Table of volume per atom, formation energy and maximum atomic spin moment for crystals that contain phosphorus

This table collects calculated values of volume per atom, formation energy and maximum atomic spin moment for 8 crystals that contain phosphorus. The calculations used PW91 as implemented in SIESTA. The formula alone fixes the mean atomic mass listed in the table.

| crystal | volume per atom (Å³) | formation energy (eV/atom) | max. spin moment of an atom (μB) | mean atomic mass (u) |
|---|---|---|---|---|
| VPF (Cmmm) | 15.0 | −1.281 | 2.15 | 33.64 |
| BaMoAsPO8 (Cm) | 15.0 | −2.002 | 1.58 | 38.93 |
| LiMnPO4 (Pnma) | 11.0 | −2.217 | 4.59 | 22.41 |
| BaMoP2O8 (C2/m) | 14.5 | −2.357 | 1.64 | 35.27 |
| Mn2PI (P-6m2) | 20.8 | −0.161 | 3.94 | 66.94 |
| LiMnPO4 (I-4) | 12.7 | −2.183 | 4.56 | 22.41 |
| LiMnPO4 (R-3) | 12.2 | −2.134 | 4.56 | 22.41 |
| LiMnPO4 (Fdd2) | 10.9 | −2.178 | 4.57 | 22.41 |

- The maximum atomic spin moment ranges from 1.58 μB for BaMoAsPO8 to 4.59 μB for LiMnPO4 (Pnma).
- On the whole, the crystals with the higher mean atomic mass are those with the smaller maximum atomic spin moment.
- The tendency does not hold for Mn2PI and BaMoP2O8. Although the mean atomic mass is higher for Mn2PI, at 66.94 u compared with 35.27 u, its maximum atomic spin moment of 3.94 μB is larger than the 1.64 μB of BaMoP2O8.
- For the 5 crystals that contain manganese, the mean maximum atomic spin moment is 4.44 μB. It is 1.79 μB for all other crystals.

The volumes from PW91 usually exceed the measured values slightly. This makes the calculated densities slightly too low.